### Calculated elastic constant C12, elastic constant C44, elastic constant C13 and volume per atom of crystals of space group P-3m1 that contain molybdenum

Calculations with PET-OMat-S in UPET 0.3.1 give the elastic constant C12, elastic constant C44, elastic constant C13 and volume per atom of the 18 crystals of space group P-3m1 that contain molybdenum collected in the table.

```
crystal,C12 (GPa),C44 (GPa),C13 (GPa),volume per atom (Å³)
HfMoN2,114.4,191.69,237.54,11.041
RuMo5N6,211.5,239.15,234.93,10.006
CrMo5N6,165.4,263.38,231.38,9.797
TaMoN2,214.4,269.01,226.79,10.463
CrMoN2,100.7,246.30,223.28,9.252
Cr4WMo3N8,103.1,248.75,219.82,9.280
ZrMo5N6,308.9,151.55,215.69,10.428
TiMo2N3,170.9,232.24,215.22,9.960
Cr4W3MoN8,119.5,253.30,213.58,9.329
TiMoN2,154.4,211.38,209.00,9.917
W3Mo5N8,241.9,211.96,206.88,10.176
TaMo3N4,239.7,220.28,194.79,10.292
NbMo2,167.6,99.72,183.01,16.525
Ta2Mo,179.0,69.80,169.23,17.366
FeMo2,159.8,51.65,142.51,14.412
TiMoSe2,72.2,129.94,127.02,16.930
NiMoP2,134.3,134.74,125.83,13.543
Ti3MoGe2,146.8,36.77,64.97,15.513
```

No crystal in the table exceeds TaMoN2 in elastic constant C44, which reaches 269.01 GPa there, and none falls below Ti3MoGe2, at 36.77 GPa. As a rule, though not always, the crystals whose elastic constant C44 is higher are those whose volume per atom is smaller. An exception is TaMoN2: its elastic constant C44 is higher than that of TiMoN2 (269.01 GPa against 211.38 GPa), yet its volume per atom is larger (10.463 Å³ against 9.917 Å³).